Gathered in the table are 9 films with (110) faces, together with their surface energy and mean nearest-neighbour distance as calculated with UPET using PET-OMat-S.

```
crystal        crystal structure   film  surface energy (J/m²)  mean nearest-neighbour distance (Å)
CaMgGe(110)         half-Heusler  9.6 Å                  0.665                                 2.84
MnPtSb(110)         half-Heusler  8.8 Å                  0.985                                 2.62
Sc5NiAg4(110)             P4/mmm  6.9 Å                  1.037                                 2.82
NbInNi2(110)              P4/mmm  8.9 Å                  1.292                                 2.55
AlNiCuAg(110)               P4mm  8.2 Å                  1.292                                 2.49
RuSi(110)              CsCl type  4.1 Å                  1.754                                 2.48
NbAlCoRu(110)               P4mm  6.5 Å                  1.974                                 2.54
ZrMoSi(110)                 Fmmm  8.8 Å                  2.072                                 2.61
MnFe(110)              CsCl type  5.9 Å                  2.360                                 2.40
```

MnFe(110) has the smallest mean nearest-neighbour distance in the table, 2.40 Å, whereas that of CaMgGe(110), 2.84 Å, is the largest. On the whole, the mean nearest-neighbour distance and the surface energy move in opposite directions: where the mean nearest-neighbour distance is larger, the surface energy is usually lower. One departure from the trend concerns ZrMoSi(110) and AlNiCuAg(110). Although the mean nearest-neighbour distance of ZrMoSi(110) is larger, at 2.61 Å compared with 2.49 Å, its surface energy is higher, 2.072 J/m² against 1.292 J/m². A similar mean nearest-neighbour distance does not guarantee a similar surface energy: MnPtSb(110) and ZrMoSi(110), with 2.62 Å and 2.61 Å, have surface energies of 0.985 J/m² and 2.072 J/m².